The table lists the elastic constant C33, elastic constant C44 and elastic constant C11 of 8 crystals that contain palladium, calculated with MACE-MPA-0 in MACE. Unlike the other columns, the mean atomic mass comes directly from the formula, not from the calculations.

```
crystal	structure	C33 (GPa)	mean atomic mass (u)	C44 (GPa)	C11 (GPa)
MnCoPd6	P4/mmm	192.82	94	88	198
VPd4Ge	P-6m2	236.56	92	20	207
Ni3Pd4	R-3m	290.39	86	59	273
Mn3Ni2Pd2	R3m	310.33	71	69	246
NaGa6Pd	P4/mmm	89.87	68	17	69
CsPd2O3	R-3m	79.71	66	12	93
TiPdRuSi6	P3m1	232.68	47	49	114
Co3Pd2Si10	C2/m	245.14	45	57	238
```

- In this table, elastic constant C44 and elastic constant C11 tend to rise together.
- The tendency does not hold for MnCoPd6 and Ni3Pd4. With 88 GPa against 59 GPa, MnCoPd6 leads in elastic constant C44, while its elastic constant C11 of 198 GPa is lower than the 273 GPa of Ni3Pd4.
- The elastic constant C44 ranges from 12 GPa for CsPd2O3 to 88 GPa for MnCoPd6.